The table lists electron affinity and band gap for 13 films that contain tellurium, calculated with HSE06 in the unnamed plane-wave code.

| crystal | crystal structure | film | electron affinity (eV) | band gap (eV) |
|---|---|---|---|---|
| GeSn4Te5(100) | I4 | 19.7 Å | 3.6 | 0.942 |
| Al2CuAgTe4(100) | I-42m | 6.1 Å | 4.2 | 1.444 |
| Ag2GeTeS2(100) | Imm2 | 6.2 Å | 4.3 | 1.521 |
| MgHgTe2(110) | I-42d | 13.7 Å | 3.8 | 2.013 |
| LaBiTeO2(100) | I4mm | 8.1 Å | 2.1 | 2.074 |
| MgAg2GeTe4(100) | I-42m | 6.3 Å | 3.8 | 2.185 |
| Mg2Cd3Te3Se2(010) | Cm | 6.7 Å | 3.4 | 2.656 |
| ZnBeTe2(110) | I-42d | 8.3 Å | 3.0 | 2.797 |
| Sr5TeSe4(100) | I4/m | 14.9 Å | 2.1 | 2.859 |
| Zn2BeTeSe2(11-20) | P3m1 | 9.9 Å | 3.2 | 2.863 |
| MgZnTe2(110) | I-42d | 15.5 Å | 3.1 | 2.887 |
| Zn4CdTe4Se(100) | Imm2 | 4.3 Å | 2.9 | 3.118 |
| TeO2(100) | P2_12_12_1 | 4.3 Å | 2.0 | 4.843 |

Values of band gap run from 0.942 eV (GeSn4Te5(100)) up to 4.843 eV (TeO2(100)). A larger electron affinity mostly goes with a smaller band gap. An exception: Zn2BeTeSe2(11-20) has the larger electron affinity (3.2 eV against 2.1 eV for LaBiTeO2(100)) but a larger band gap (2.863 eV against 2.074 eV). Crystals that contain germanium (3 in all) average 1.549 eV in band gap, against 2.755 eV for the remaining ones.